Crystals of space group C2: mean nearest-neighbour distance and band gap

The table below lists the mean nearest-neighbour distance and band gap of 15 crystals of space group C2, all calculated with rev-vdW-DF2 in VASP.

| crystal | mean nearest-neighbour distance (Å) | band gap (eV) |
|---|---|---|
| VAgP2Se6 | 2.3268 | 0.0 |
| MnNiSb2S6 | 2.3653 | 0.0 |
| VCuP2Se6 | 2.3069 | 0.0 |
| NiRhAs2Se6 | 2.4579 | 0.0 |
| CuMoP2S6 | 2.1309 | 0.2 |
| TiZnAs2S8 | 2.2284 | 0.3 |
| MnGeP2Se6 | 2.3371 | 0.4 |
| Si3GeP4Br4 | 2.2323 | 0.6 |
| CrCuP2S6 | 2.1322 | 0.7 |
| SiGeP2Br2 | 2.2253 | 0.7 |
| CoIrCl6 | 2.2691 | 0.8 |
| MnSnP2S6 | 2.1905 | 0.9 |
| Se2S | 2.2849 | 0.9 |
| B2AsN | 1.5955 | 1.4 |
| Al3B5N8 | 1.5378 | 3.0 |

The band gap and the mean nearest-neighbour distance broadly move in opposite directions: where the band gap is larger, the mean nearest-neighbour distance is usually smaller. Among the departures from this tendency is Se2S. Its band gap of 0.9 eV exceeds the 0.2 eV of CuMoP2S6, whereas its mean nearest-neighbour distance (2.2849 Å) is larger than the 2.1309 Å found for CuMoP2S6.